## Maximum atomic spin moment and substitution energy of point defects in crystals that contain nitrogen

Calculations with PBEsol in VASP 6.6.1 give the maximum atomic spin moment and substitution energy of the 6 point defects in crystals that contain nitrogen listed here.

```
crystal     crystal structure                                                               defect  max. spin moment of an atom (μB)  substitution energy (eV)
MgScGaSnN4                 Pm  Si-doped, +3.6% biaxial strain in the (100) plane, cell of 32 atoms                               0.2                       4.1
Mg2AlIN2                I-4m2                                           Co-doped, cell of 30 atoms                               2.3                       3.1
HfTiN                    Cmmm                                           Fe-doped, cell of 24 atoms                               1.3                       2.1
InAlN2                   P3m1                                           Si-doped, cell of 36 atoms                               0.2                       4.7
CrMo3N4                 P-3m1                                           Co-doped, cell of 32 atoms                               1.7                       1.3
SiGeSnN4                   Cc                                           Ga-doped, cell of 28 atoms                               0.1                      -0.6
```

There is no obvious connection here between the substitution energy and the maximum atomic spin moment. The substitution energy ranges from -0.6 eV for Ga-doped SiGeSnN4 to 4.7 eV for Si-doped InAlN2.

All defects considered are neutral. Their energies refer to atoms exchanged with the pure elements.